## Minimum optical phonon frequency, density, lattice parameter a and maximum zone-centre phonon frequency without LO shift across crystals of space group Cmme that contain copper

We look at 6 crystals of space group Cmme that contain copper. Their minimum optical phonon frequency, density, lattice parameter a and maximum zone-centre phonon frequency without LO shift were calculated with PBEsol. The code was VASP 6.6.1.

| crystal | min. optical phonon at Γ (cm⁻¹) | density (g/cm³) | a (Å) | max. phonon at Γ, no LO shift (cm⁻¹) |
|---|---|---|---|---|
| CuHgO | -209.8 | 8.836 | 5.645 | 649 |
| CuAuO | 48.2 | 10.338 | 6.126 | 673 |
| CuAgO | 33.7 | 7.086 | 5.931 | 677 |
| TlCuO | -52.2 | 8.308 | 6.849 | 761 |
| Al2CuRu | 117.8 | 6.909 | 5.061 | 491 |
| Al2CoCu | 108.4 | 6.036 | 4.972 | 524 |

Maximum zone-centre phonon frequency without LO shift and lattice parameter a tend to go together. Where the maximum zone-centre phonon frequency without LO shift is higher, the lattice parameter a is usually larger too. The tendency does not hold for CuAgO and CuAuO. The maximum zone-centre phonon frequency without LO shift is 677 cm⁻¹ for CuAgO and 673 cm⁻¹ for CuAuO. The lattice parameter a is 5.931 Å for CuAgO and 6.126 Å for CuAuO, so smaller for CuAgO. TlCuO has the highest maximum zone-centre phonon frequency without LO shift, at 761 cm⁻¹. Al2CuRu has the lowest, at 491 cm⁻¹.

Look for negative values in the phonon table. Each one is an imaginary frequency. Where one appears, the structure is not stable in this form.